### A table of volume per atom and band gap for crystals that contain oxygen

Calculations with PW91, carried out in VASP 6.6.1, give the volume per atom and band gap of the 8 crystals that contain oxygen listed below.

```
crystal         structure  volume per atom (Å³)  band gap (eV)
KCuO         half-Heusler                 16.88           0.00
BaSnO3   cubic perovskite                 14.66           0.37
WO3                P4/nmm                 14.34           0.58
BaTiO3               P4mm                 13.27           1.78
HfO2             P4_2/nmc                 11.21           4.67
OsO2               rutile                 11.00           0.00
ScAlO3             P4/mbm                  9.61           2.17
LiAlO2               R-3m                  8.24           6.24
```

KCuO has the largest volume per atom in the table, 16.88 Å³, and LiAlO2 the smallest volume per atom, 8.24 Å³. In most cases, a crystal with a larger band gap has a smaller volume per atom. For WO3 and OsO2 the tendency does not hold. With 0.58 eV, the band gap of WO3 is larger than the 0.00 eV of OsO2, yet its volume per atom, 14.34 Å³, is larger than 11.00 Å³.